Results for crystals of space group I4_1/amd: density, mean nearest-neighbour distance and band gap

The table lists the density, mean nearest-neighbour distance and band gap of 6 crystals of space group I4_1/amd, calculated with LDA in VASP. Unlike the other columns, the mean atomic mass is determined by the composition alone and does not come from the calculations. With LDA, the calculated band gaps are usually smaller than the measured values. Calculated volumes are usually slightly underestimated by LDA, and the densities are slightly overestimated as a result.

| crystal | mean atomic mass (u) | density (g/cm³) | mean nearest-neighbour distance (Å) | band gap (eV) |
|---|---|---|---|---|
| Sb | 121.76 | 7.272 | 3.081 | 0.000 |
| Al | 26.98 | 2.424 | 2.696 | 0.000 |
| LaSi2 | 65.03 | 5.219 | 2.600 | 0.000 |
| YInN2 | 57.94 | 7.284 | 2.283 | 1.411 |
| YAlN2 | 35.98 | 5.204 | 2.030 | 0.997 |
| YGaN2 | 46.66 | 6.468 | 2.028 | 1.514 |

The series YAlN2 0.997 eV, YGaN2 1.514 eV, YInN2 1.411 eV differs only in one element, taken from successive periods of the same group. The band gap changes direction along the series. Crystals with a larger band gap tend to have a smaller mean nearest-neighbour distance. An exception to this tendency is YInN2: its band gap is larger than that of YAlN2 (1.411 eV against 0.997 eV), yet its mean nearest-neighbour distance is larger (2.283 Å against 2.030 Å).